Results for crystals of four elements: volume per atom, minimum direct gap and density

The table lists the volume per atom, minimum direct gap and density of 8 crystals of four elements, calculated with vdW-DF-cx in VASP.

<table>
<tr><th>crystal</th><th>structure</th><th>volume per atom (Å³)</th><th>minimum direct gap (eV)</th><th>density (g/cm³)</th></tr>
<tr><td>Ca2TaInO6</td><td>P4/mmm</td><td>13.38</td><td>2.7</td><td>5.86</td></tr>
<tr><td>Sc2Al2InN5</td><td>C2/m</td><td>10.44</td><td>2.0</td><td>5.23</td></tr>
<tr><td>TaInSn2O6</td><td>P4/mmm</td><td>13.67</td><td>1.8</td><td>7.64</td></tr>
<tr><td>Y2Sc2InN5</td><td>C2/m</td><td>12.82</td><td>1.3</td><td>5.86</td></tr>
<tr><td>SrTiSeO2</td><td>Pmm2</td><td>17.48</td><td>1.2</td><td>4.68</td></tr>
<tr><td>AlGaInP3</td><td>P3m1</td><td>22.08</td><td>1.1</td><td>3.82</td></tr>
<tr><td>AlGaBP3</td><td>P3m1</td><td>17.47</td><td>1.0</td><td>3.18</td></tr>
<tr><td>AlGaTlP3</td><td>P3m1</td><td>22.53</td><td>0.5</td><td>4.84</td></tr>
</table>

AlGaTlP3 marks the lower end of the minimum direct gap values with 0.5 eV, and Ca2TaInO6 the upper end with 2.7 eV. Crystals with a larger volume per atom mostly have a smaller minimum direct gap.

The tendency does not hold between Ca2TaInO6 and Sc2Al2InN5: the volume per atom is 13.38 Å³ for Ca2TaInO6 and 10.44 Å³ for Sc2Al2InN5, but the minimum direct gap is 2.7 eV for Ca2TaInO6 and 2.0 eV for Sc2Al2InN5, so Ca2TaInO6 has the larger minimum direct gap. For the 3 crystals that contain gallium, the mean minimum direct gap comes to 0.9 eV. The remaining crystals average 1.8 eV.